The table lists the estimated Vickers hardness, elastic constant C11 and elastic constant C44 of 9 crystals of space group P-43m, calculated with r2SCAN+rVV10 in VASP.

```
crystal	estimated Vickers hardness (GPa)	C11 (GPa)	C44 (GPa)
Si5C3	20.11	303	162.4
GaIn3N4	9.41	204	96.0
Si5Ge3	9.63	155	77.1
In4AsN3	5.95	143	53.7
SiGe7	8.67	136	70.1
GaIn3P4	5.92	110	51.1
In4AsP3	4.92	95	44.0
GaIn3As4	4.90	92	42.0
GaIn3Sb4	3.58	69	30.3
```

- Of the crystals in the table, Si5C3 has the highest elastic constant C11, 303 GPa, and GaIn3Sb4 the lowest elastic constant C11, 69 GPa.
- On the whole, a higher elastic constant C11 goes with a higher elastic constant C44.
- In4AsN3 and SiGe7 go against this tendency: In4AsN3 has the higher elastic constant C11 of the two (143 GPa against 136 GPa), yet its elastic constant C44, 53.7 GPa, is lower than that of SiGe7, 70.1 GPa.